Crystals of space group I4/mmm that contain oxygen: calculated net spin moments per atom

I ran r2SCAN calculations in VASP for 8 crystals of space group I4/mmm that contain oxygen and collected their net spin moments per atom in the table below. The geometries come from an earlier relaxation with PBE+U. Mean atomic mass is fixed by the formula, so it is not a result of these calculations.

```
crystal,net moment per atom (μB),mean atomic mass (u)
Sr2Tl2NiO6,0.006,67.2
Sr2Tl2FeO6,0.000,66.9
BaTa2Fe2O9,0.000,53.9
Ca2In2NiO6,0.125,42.2
Sr4VMn2O10,0.400,39.5
Ca5Cr2BiO10,0.001,37.4
Ca3Fe2O6,0.000,29.8
Na2Ca2V3O10,0.029,25.8
```

I see no clear relation between net spin moment per atom and mean atomic mass in this table.